All values below come from PBE+D3(BJ) calculations in the unnamed plane-wave code and give the ionisation energy, band gap and layer spacing of 8 sheets that contain oxygen.

| crystal | form | ionisation energy (eV) | band gap (eV) | layer spacing (Å) |
|---|---|---|---|---|
| AlHO2 | 2 layers | 5.7 | 4.45 | 5.98 |
| LiHO | 2 layers | 5.0 | 3.91 | 4.16 |
| ZnH2O2 | 3 layers | 3.9 | 2.35 | 4.57 |
| PbO | 3 layers | 4.7 | 2.19 | 5.91 |
| HgSO4 | 2 layers | 7.1 | 1.89 | 4.91 |
| Au2SO4 | 2 layers | 5.7 | 1.37 | 4.13 |
| NiO2 | 2 layers | 8.0 | 1.04 | 4.46 |
| NbI2O | 3 layers | 5.2 | 0.76 | 7.31 |

No clear trend links layer spacing to ionisation energy in this table. The layer spacing ranges from 4.13 Å for Au2SO4 to 7.31 Å for NbI2O.